# Computed density of states near the Fermi level and work function across films that contain copper

For 7 films that contain copper, the density of states near the Fermi level and work function were calculated with HSE06 using the unnamed plane-wave code, and the results are given below. These calculations start from structures relaxed with another method, PBEsol.

| crystal | crystal structure | film | DOS within 0.2 eV of the Fermi level (states/eV per atom) | work function (eV) |
|---|---|---|---|---|
| Cr2CuAg3O4(10-10) | – | 10 Å, Cu at the surface | 0.128 | 4.918 |
| CuAu3(311) | Cu3Au type | 7.2 Å | 0.221 | 4.829 |
| ZnGaCuIr(100) | – | 10 Å, Cu at the surface | 0.222 | 4.457 |
| YCuAgSi2(100) | – | 8 Å, Ag at the surface | 0.311 | 4.350 |
| ScCuSb(101) | – | 7 Å, Cu at the surface | 0.245 | 4.162 |
| Cu3Ag5Au(110) | – | 12 Å, Cu at the surface | 0.255 | 4.122 |
| BaCu4As2(10-10) | R-3m | 3.6 Å | 0.244 | 3.477 |

The density of states near the Fermi level ranges from 0.128 states/eV per atom for Cr2CuAg3O4(10-10) to 0.311 states/eV per atom for YCuAgSi2(100). Most crystals with a larger work function show a lower density of states near the Fermi level, although the pattern is not strict. Compare YCuAgSi2(100) and BaCu4As2(10-10): the work function is 4.350 eV for YCuAgSi2(100) and 3.477 eV for BaCu4As2(10-10), yet the density of states near the Fermi level of YCuAgSi2(100), 0.311 states/eV per atom, is higher than that of BaCu4As2(10-10), 0.244 states/eV per atom.